Below are the maximum atomic spin moments for 12 crystals of space group P3m1, calculated with LDA as implemented in VASP 6.6.1. The geometries used here come from an earlier relaxation with rVV10. The mean atomic mass column comes straight from the chemical formula rather than from the calculations.

\begin{tabular}{lrr}
\hline
crystal & max. spin moment of an atom (μB) & mean atomic mass (u) \\
\hline
Re3WTe6Se2 & 0.46 & 139 \\
Mn2PBr & 3.52 & 55 \\
Mn2PI & 3.48 & 67 \\
VGe2BiS5 & 1.94 & 63 \\
V2Sn2TeSeS6 & 1.15 & 62 \\
Mn2PCl & 3.53 & 44 \\
V3WTe4Se4 & 0.81 & 97 \\
VGe2AsS5 & 1.87 & 48 \\
VGe2SbS5 & 1.92 & 53 \\
VGe2PS5 & 1.71 & 43 \\
PtReW2S8 & 0.00 & 84 \\
TaVSn2TeSeS6 & 1.12 & 72 \\
\hline
\end{tabular}

The maximum atomic spin moment is largest for Mn2PCl, at 3.53 μB, and smallest for PtReW2S8, at 0.00 μB. The mean atomic mass and the maximum atomic spin moment broadly run against each other here: where the first is higher, the second is usually smaller. One pair that goes against the trend is Mn2PBr and VGe2PS5. The mean atomic mass is 55 u for Mn2PBr and 43 u for VGe2PS5, while the maximum atomic spin moment is 3.52 μB and 1.71 μB, so the maximum atomic spin moment of Mn2PBr is larger despite its higher mean atomic mass. Mn2PI and VGe2AsS5 also go against the trend: Mn2PI has the higher mean atomic mass (67 u against 48 u), yet its maximum atomic spin moment is larger, at 3.48 μB compared with 1.87 μB for VGe2AsS5. For VGe2PS5 1.71 μB, VGe2AsS5 1.87 μB, VGe2SbS5 1.92 μB, VGe2BiS5 1.94 μB the maximum atomic spin moment goes up with each step down the group.